This page gathers net spin moment per atom, density of states near the Fermi level and work function for 7 films with (10-10) faces. None of these numbers are measured. They come from PBEsol calculations run in GPAW. All structures used here were first relaxed with PBE.

| crystal | crystal structure | film | net moment per atom (μB) | DOS within 0.2 eV of the Fermi level (states/eV per atom) | work function (eV) |
|---|---|---|---|---|---|
| MnSb(10-10) | NiAs type | 3.5 Å | 1.77 | 0.463 | 4.5 |
| Mn3Bi2As(10-10) | – | 11 Å, As at the surface | 1.80 | 0.478 | 4.6 |
| MnBi(10-10) | NiAs type | 14.9 Å | 1.79 | 0.487 | 4.3 |
| Ta4V2C3(10-10) | – | 8 Å, V at the surface | 0.33 | 0.724 | 3.4 |
| AlCo(10-10) | R-3m | 4.7 Å | 0.43 | 0.751 | 4.2 |
| Co(10-10) | – | 11 Å, Co at the surface | 1.68 | 0.926 | 4.8 |
| CoCu(10-10) | NiAs type | 8.6 Å | 0.84 | 1.015 | 4.3 |

On the whole, a larger net spin moment per atom goes with a larger work function in this table. Expect some exceptions. An example that breaks the pattern: MnBi(10-10) (net spin moment per atom 1.79 μB, work function 4.3 eV) and Co(10-10) (net spin moment per atom 1.68 μB, work function 4.8 eV). Although the net spin moment per atom of MnBi(10-10) is larger, its work function is smaller.